Calculated formation energy and density of crystals of space group P6_3/mmc

I've put the formation energy and density of 11 crystals of space group P6_3/mmc into the table below. The figures come from SevenNet-l3i5 calculations run in SevenNet.

| crystal | formation energy (eV/atom) | density (g/cm³) |
|---|---|---|
| Zn2AlInO5 | -1.906 | 5.5 |
| SrRuO3 | -1.752 | 6.1 |
| InCuO2 | -1.147 | 6.2 |
| TiCuN2 | -0.378 | 6.2 |
| Nb2Al3C4 | -0.322 | 5.1 |
| Ni3P | -0.298 | 8.2 |
| GaWN2 | -0.190 | 11.0 |
| Mg2Sn | -0.130 | 4.0 |
| Ni3Pd | 0.001 | 9.7 |
| Ni2Pd | 0.137 | 9.8 |
| MnSi | 0.198 | 4.2 |

As far as this table goes, knowing the density of a crystal tells you little about its formation energy. The 3 crystals that contain nickel have a mean density of 9.2 g/cm³, compared with 6.0 g/cm³ for the rest. With a density of 6.1 g/cm³, SrRuO3 is very close to TiCuN2 at 6.2 g/cm³. Their formation energy is another matter, at -1.752 eV/atom and -0.378 eV/atom respectively.